# Calculated ionisation energy and electron affinity for sheets that contain bismuth

Calculated with SCAN in VASP 6.6.1, the ionisation energy and electron affinity of 7 sheets that contain bismuth are collected in the table below. Before these calculations, all structures had been relaxed with PBE+D3(BJ).

```
crystal            form  ionisation energy (eV)  electron affinity (eV)
BiSbTeSe2      3 layers                     5.4                    4.87
Bi2Te2Se       3 layers                     5.1                    4.65
BiSbTe2Se      2 layers                     5.0                    4.47
BiSbTe3    single layer                     5.2                    4.31
MnBi2Te4       2 layers                     4.6                    4.09
BiI3           2 layers                     6.6                    4.07
MnBiSbTe4  single layer                     4.7                    4.07
```

MnBi2Te4 and BiI3 have nearly the same electron affinity, 4.09 eV and 4.07 eV, but clearly different ionisation energies: 4.6 eV and 6.6 eV. The ionisation energy does not follow the electron affinity in any clear way here. Of the crystals listed, 3 contain selenium. Their mean electron affinity is 4.66 eV, while that of the others is 4.13 eV.